Point defects in crystals that contain oxygen compared by gap between filled and empty levels and defect formation energy

Here we look at 8 point defects in crystals that contain oxygen. For each one, the gap between filled and empty levels and defect formation energy were computed with r2SCAN, using VASP, and the results are collected in the table.

| crystal | crystal structure | defect | gap between filled and empty levels (eV) | defect formation energy (eV) |
|---|---|---|---|---|
| NbAlO4 | Pbcn | Nb-on-Al antisite, cell of 48 atoms | 0.3 | 3.2 |
| SiGeSn2O8 | P2 | Sn-on-Ge antisite, cell of 48 atoms | 3.0 | 0.7 |
| KCrO2 | C2/m | H interstitial, cell of 33 atoms | 1.4 | 2.3 |
| Sc3GaO6 | R-3 | Sc-on-Ga antisite, cell of 40 atoms | 4.8 | −4.3 |
| Ta3NbN4O4 | Cm | Ta interstitial, cell of 37 atoms | 0.3 | 1.8 |
| Na2Cu2TeO6 | C2/m | Na vacancy, cell of 32 atoms | 0.0 | 4.1 |
| NaLaZr2O6 | Imm2 | Na-on-La antisite, cell of 40 atoms | 0.0 | 8.7 |
| CsIO3 | R3m | I interstitial, cell of 36 atoms | 1.3 | 3.2 |

There is a tendency here, though not a strict law. A larger gap between filled and empty levels generally goes with a lower defect formation energy. Not every pair follows this rule. The I interstitial in CsIO3 has a larger gap between filled and empty levels than the Ta interstitial in Ta3NbN4O4 (1.3 eV against 0.3 eV), yet its defect formation energy is higher: 3.2 eV against 1.8 eV.

Each defect is neutral, and its energy is for atoms exchanged with the pure elements.